### Summary of minimum direct gaps in crystals that contain aluminium

This table covers 9 crystals that contain aluminium. Their minimum direct gaps were calculated in VASP at the HSEsol level. Geometries were relaxed with PBE before the runs reported here. Unlike the other columns, the mean atomic mass follows directly from the formula.

| crystal | mean atomic mass (u) | minimum direct gap (eV) |
|---|---|---|
| Al2SbP (P3m1) | 51.67 | 0.816 |
| Al2SbP (R3m) | 51.67 | 1.027 |
| Al8Sb3As5 (Cm) | 59.73 | 1.340 |
| Al3Ga2As5 (I-4m2) | 59.50 | 1.730 |
| AlInP2 (P-4m2) | 50.94 | 2.333 |
| Al3As2P (P3m1) | 43.63 | 2.814 |
| AlCuS2 (I-42d) | 38.66 | 2.919 |
| ScAlIn2O6 (P-6m2) | 39.76 | 3.787 |
| ScAl2N3 (Cm) | 23.49 | 4.763 |

Across the table, minimum direct gap and mean atomic mass mostly move in opposite directions, a larger minimum direct gap usually meaning a lower mean atomic mass. Al8Sb3As5 runs against this trend: its minimum direct gap is larger than that of Al2SbP (P3m1) (1.340 eV against 0.816 eV), yet its mean atomic mass, at 59.73 u, is higher than the 51.67 u of Al2SbP (P3m1). Of all entries, ScAl2N3 has the largest minimum direct gap, at 4.763 eV, and Al2SbP (P3m1) the smallest, at 0.816 eV.